**Results for crystals of space group P4/nmm: density and mean nearest-neighbour distance**

Calculations with SevenNet-0 in SevenNet provided the density and mean nearest-neighbour distance of 14 crystals of space group P4/nmm, which are listed in the table below.

```
crystal	density (g/cm³)	mean nearest-neighbour distance (Å)
NaMnP	3.5	2.50
KSrHfBiO6	6.8	2.25
BaSrHfTiO6	6.6	2.18
ScAlN2	4.1	2.01
BaZnAsF	5.6	2.64
ThSO	8.6	2.61
NiRu	10.9	2.52
ThNi2Ge2	9.7	2.56
CaNiGe	4.9	2.62
TiAg	7.4	2.86
ZnSbAsO	6.4	2.45
ZrNF	5.5	2.26
TaW	17.7	2.78
PrMg2Al2	3.4	2.84
```

Knowing the mean nearest-neighbour distance of a crystal in this table gives no clear indication of its density. The density ranges from 3.4 g/cm³ for PrMg2Al2 to 17.7 g/cm³ for TaW.